For 16 crystals that contain manganese, I ran MACE-MPA-0 calculations in MACE and collected the minimum optical phonon frequency, Young's modulus, maximum zone-centre phonon frequency without LO shift and bulk modulus in the table below.

| crystal | structure | min. optical phonon at Γ (cm⁻¹) | Young's modulus (GPa) | max. phonon at Γ, no LO shift (cm⁻¹) | bulk modulus (GPa) |
|---|---|---|---|---|---|
| MnMoS3 | P2_1/m | 64.91 | 54 | 420.3 | 29.06 |
| TiMnS4 | P2_1/c | −63.20 | 71 | 297.3 | 32.86 |
| Mn3MoGe4 | R3 | 102.24 | 166 | 241.2 | 103.42 |
| HfMn4Al8 | I4/mmm | 66.10 | 189 | 366.5 | 111.94 |
| ScMnIn2Ni4 | R-3m | 69.99 | 104 | 214.9 | 121.28 |
| VMnPN | Cc | 65.02 | 121 | 492.7 | 125.57 |
| Mn2CoNiP2 | Pmn2_1 | 124.94 | 220 | 404.4 | 130.06 |
| Y2MnNiO6 | P-6m2 | 95.74 | 149 | 669.8 | 140.35 |
| Mn3Ga2Co6Si | P-3m1 | 97.52 | 251 | 313.8 | 181.46 |
| MnNi4Pd2Pt | Pmmm | 96.44 | 210 | 232.6 | 183.36 |
| Mn5Co3Pt2 | P4/mmm | 63.98 | 212 | 265.2 | 184.26 |
| MnFeCo2Ni4 | P-4m2 | 148.64 | 249 | 258.7 | 185.26 |
| MnFeNi6 | Cmmm | 142.13 | 256 | 268.5 | 199.57 |
| MnFe3Ni2B6 | Amm2 | 149.96 | 350 | 714.9 | 218.12 |
| Mn2W | P6_3/mmc | 56.24 | 239 | 271.0 | 227.08 |
| MnFe2CoPt8 | Pmm2 | 64.56 | 259 | 201.9 | 235.73 |

The maximum zone-centre phonon frequency without LO shift ranges from 201.9 cm⁻¹ for MnFe2CoPt8 up to 714.9 cm⁻¹ for MnFe3Ni2B6. For this set, knowing the bulk modulus tells you little about the maximum zone-centre phonon frequency without LO shift. For the 3 crystals that contain platinum, the mean maximum zone-centre phonon frequency without LO shift comes to 233.2 cm⁻¹, compared with 379.5 cm⁻¹ for all other entries.

In the phonon table, a negative frequency stands for an imaginary one. Any imaginary mode means the structure is not stable in this form. These results do not establish that all the crystals can be made, and some of them have only been described on paper.